### Calculated Debye temperatures for crystals that contain caesium

We calculated Debye temperatures for 15 crystals that contain caesium with MACE-MPA-0, using MACE, and put the results in the table below. Just to be clear, the mean atomic mass comes from the formula, not from the calculations.

\begin{tabular}{lrr}
\hline
crystal & mean atomic mass (u) & elastic Debye temperature (K) \\
\hline
CsTlI2Br (P4/mmm) & 134.20 & 92.0 \\
CsTlIBr2 (P4/mmm) & 124.80 & 102.4 \\
Cs4TeS (R-3m) & 115.22 & 112.7 \\
Cs2TiCl6 (Fm-3m) & 58.49 & 124.4 \\
CsKTl2O2 (P-1) & 102.13 & 134.1 \\
Cs4SeS (R-3m) & 107.11 & 141.3 \\
CsPbBrCl2 (P4/mmm) & 98.18 & 145.2 \\
Cs2Y2Hg2SeS5 (Amm2) & 90.34 & 181.7 \\
CsErSe3S (Aem2) & 94.86 & 194.9 \\
CsYHgS3 (Cmcm) & 86.43 & 195.4 \\
Cs4Na3LiSi2O8 (P1) & 43.98 & 204.8 \\
CsKFe4As4 (Cmmm) & 69.51 & 269.0 \\
CsMnF3 (cubic perovskite) & 48.97 & 327.3 \\
CsLi6BiO6 (R-3m) & 34.25 & 489.6 \\
Cs2TaNbO6 (P4/mmm) & 63.57 & 516.4 \\
\hline
\end{tabular}

- Crystals with a higher Debye temperature mostly have a lower mean atomic mass.
- One exception is CsErSe3S against Cs2TiCl6: CsErSe3S has the higher Debye temperature (194.9 K versus 124.4 K), but its mean atomic mass is higher, 94.86 u versus 58.49 u.
- Cs2TaNbO6 has the highest Debye temperature here, 516.4 K. At the other end is CsTlI2Br, with 92.0 K.
- The 4 crystals that contain oxygen have a mean Debye temperature of 336.2 K, the rest 171.5 K.